Table of maximum zone-centre phonon frequency without LO shift, elastic constant C12 and elastic constant C13 for elemental crystals

For 10 elemental crystals, the table gives the maximum zone-centre phonon frequency without LO shift, elastic constant C12 and elastic constant C13 as calculated with r2SCAN in VASP 6.6.1.

```json
[
  {"crystal": "Co (hcp)", "max. phonon at Γ, no LO shift (cm⁻¹)": 119.7, "C12 (GPa)": 219, "C13 (GPa)": 122.07},
  {"crystal": "Pd (P6_3/mmc)", "max. phonon at Γ, no LO shift (cm⁻¹)": 219.5, "C12 (GPa)": 195, "C13 (GPa)": 143.02},
  {"crystal": "Rh (hcp)", "max. phonon at Γ, no LO shift (cm⁻¹)": 245.4, "C12 (GPa)": 178, "C13 (GPa)": 194.89},
  {"crystal": "Ni (hcp)", "max. phonon at Γ, no LO shift (cm⁻¹)": 293.4, "C12 (GPa)": 153, "C13 (GPa)": 118.59},
  {"crystal": "Au (hcp)", "max. phonon at Γ, no LO shift (cm⁻¹)": 134.4, "C12 (GPa)": 147, "C13 (GPa)": 123.64},
  {"crystal": "Cu (hcp)", "max. phonon at Γ, no LO shift (cm⁻¹)": 254.7, "C12 (GPa)": 138, "C13 (GPa)": 99.72},
  {"crystal": "Si (I4_1/amd)", "max. phonon at Γ, no LO shift (cm⁻¹)": 323.6, "C12 (GPa)": 111, "C13 (GPa)": 70.92},
  {"crystal": "Ag (P6_3/mmc)", "max. phonon at Γ, no LO shift (cm⁻¹)": 168.6, "C12 (GPa)": 91, "C13 (GPa)": 75.72},
  {"crystal": "Zr (P6/mmm)", "max. phonon at Γ, no LO shift (cm⁻¹)": 157.0, "C12 (GPa)": 71, "C13 (GPa)": 46.45},
  {"crystal": "Te (P3_121)", "max. phonon at Γ, no LO shift (cm⁻¹)": 142.3, "C12 (GPa)": 5, "C13 (GPa)": 17.03}
]
```

As a tendency, a higher elastic constant C12 is found together with a higher elastic constant C13. One exception is Rh, whose elastic constant C13 (194.89 GPa) is higher than that of Co (122.07 GPa) while its elastic constant C12 (178 GPa) is lower than that of Co (219 GPa). The elastic constant C13 ranges from 17.03 GPa for Te to 194.89 GPa for Rh.